Crystals of four elements compared by effective electron mass, density and effective hole mass

This memo covers 17 crystals of four elements. Their effective electron mass, density and effective hole mass come from PBE calculations run in GPAW and are given in the table that follows.

```
crystal      structure  electron mass (mₑ)  density (g/cm³)  hole mass (mₑ)
KZrPBr2          P-6m2               0.834            3.320             1.2
Ba2CaTi3O9        Amm2               0.822            5.159             1.3
ScSn2BiO6         Imm2               0.638            6.338             0.9
Ba4H3Cl4F        I-42m               0.596            4.129             1.5
GaInTeSe            C2               0.560            5.398             0.5
Ti3Pt3SiGe2     C222_1               0.558            9.442             0.7
ZrHfSn2O8         Cmm2               0.432            6.896             1.8
Hf2SiGeO8         Immm               0.391            7.425             1.7
TaPb2BiO6        Fm-3m               0.335            9.415             0.3
BaAg2SnS4         I222               0.326            4.751             0.5
ZrSnPb2O6         I4/m               0.314            8.485             0.9
Li2ZnSnSe4         I-4               0.254            4.179             0.4
AlInCO          P6_3mc               0.188            5.582             0.5
Al4SbAs2P         P3m1               0.168            3.494             0.3
Mg2Zn2TeSe3       Fmm2               0.138            4.223             0.3
Al4In2As3P3         Cm               0.114            3.793             0.2
ZnCdTeSe          P3m1               0.073            5.410             0.2
```

Of the crystals listed, KZrPBr2 has the largest effective electron mass (0.834 mₑ) and ZnCdTeSe has the smallest effective electron mass (0.073 mₑ). In most rows, a larger effective hole mass is paired with a larger effective electron mass. Treat this as a tendency, not a rule.

When Hf2SiGeO8 and ScSn2BiO6 are compared, the tendency is reversed: Hf2SiGeO8 has the larger effective hole mass, 1.7 mₑ against 0.9 mₑ, yet its effective electron mass is smaller, 0.391 mₑ against 0.638 mₑ. The mean effective electron mass is 0.155 mₑ among the 3 crystals that contain zinc and 0.448 mₑ among those that do not.